# Computed transverse speed of sound, lattice parameter b and lattice parameter c for crystals of space group Fddd

This table lists 6 crystals of space group Fddd with their transverse speed of sound, lattice parameter b and lattice parameter c. All values were calculated with PBEsol in VASP 6.6.1.

| crystal | transverse speed of sound (km/s) | b (Å) | c (Å) |
|---|---|---|---|
| TiSi2 | 5.4 | 8.1820 | 8.50 |
| RuB2 | 5.0 | 6.6395 | 7.99 |
| Al2Ru | 4.2 | 7.9762 | 8.77 |
| HfSi2 | 3.7 | 8.5094 | 8.87 |
| Ga2Ru | 3.2 | 8.1397 | 8.67 |
| In2Ru | 2.3 | 8.7906 | 9.47 |

At the top end of the transverse speed of sound range stands TiSi2 with 5.4 km/s. The bottom end is In2Ru with 2.3 km/s. Across the table, a lower transverse speed of sound is mostly found in crystals whose lattice parameter c is larger. For TiSi2 and RuB2 the tendency is reversed: lattice parameter c 8.50 Å against 7.99 Å, transverse speed of sound 5.4 km/s against 5.0 km/s, so TiSi2 has the larger lattice parameter c but the higher transverse speed of sound. In the series Al2Ru 4.2 km/s, Ga2Ru 3.2 km/s, In2Ru 2.3 km/s, only one element changes, moving down its group, and the transverse speed of sound falls step by step.